Below are the formation energies of 13 crystals that contain germanium. These were computed, not measured. We used vdW-DF-cx as run in SIESTA. No calculation was needed for the mean atomic mass. The formula fixed it.

```
crystal       structure  mean atomic mass (u)  formation energy (eV/atom)
GeSe          rock salt                 75.80                       -0.30
TiPt3Si3Ge           Pm                 98.75                       -0.56
ZrGeO4           P2_1/c                 37.98                       -2.68
TiGe2O6            C222                 32.12                       -2.14
GeSnO2             P4mm                 55.83                       -1.28
Ge2Sn2Se7S           Cm                 80.63                       -0.30
Ge5Te2S3           R-3m                 71.45                       -0.29
GeSb2Te2Se2         R3m                104.18                       -0.19
Co2NiPdGe4           Pm                 71.69                       -0.28
Co2NiGe6          P-3m1                 68.04                       -0.12
InAg9AuGe            Pm                112.94                        0.00
ZrZn4Si2GeN8         P1                 37.10                       -0.95
MgZn2Ge3O6         P3m1                 39.08                       -1.38
```

The highest formation energy belonged to InAg9AuGe. It came to 0.00 eV/atom. The lowest belonged to ZrGeO4, at -2.68 eV/atom. A higher formation energy generally went with a higher mean atomic mass. This was a tendency, not a strict rule. An exception appeared with Co2NiGe6. Its formation energy of -0.12 eV/atom exceeded the -0.56 eV/atom of TiPt3Si3Ge. Its mean atomic mass of 68.04 u was nonetheless lower than that of TiPt3Si3Ge, which was 98.75 u.